Calculated band gaps of crystals that contain strontium

The band gaps of 10 crystals that contain strontium were computed with ABINIT 10.8.3, using WC, and are shown in the following table. Before these calculations, all structures were relaxed with PBEsol. Unlike the other columns, the mean atomic mass is taken from the formula, not from the calculations. Measured band gaps are usually larger than those calculated with WC.

```
crystal             mean atomic mass (u)  band gap (eV)
CsSrI3 (Cm)                          120            3.7
CsSrBr3 (Cm)                          92            4.3
SrPb2F6 (P-3m1)                       68            4.7
BaSrO2 (P-6m2)                        64            2.7
BaSrW2O8 (I-4)                        60            4.4
Sr2TiPbO6 (P4mm)                      53            0.8
SrSc2PbO6 (P4/mmm)                    48            0.0
Sr2ZrTiO6 (P4/m)                      41            2.4
SrTiO3 (I4/mcm)                       37            2.0
SrSc2TiO6 (P4/mmm)                    32            0.2
```

The largest band gap in the table belongs to SrPb2F6, at 4.7 eV. The smallest belongs to SrSc2PbO6, at 0.0 eV. If one sorts the crystals by mean atomic mass, the band gap mostly increases along with it: a higher mean atomic mass tends to come with a larger band gap. Compare CsSrI3 with SrPb2F6. The mean atomic mass of CsSrI3 is higher (120 u against 68 u), while its band gap is smaller (3.7 eV against 4.7 eV), contrary to the tendency. The mean band gap is 1.8 eV for the 7 crystals that contain oxygen and 4.2 eV for all others.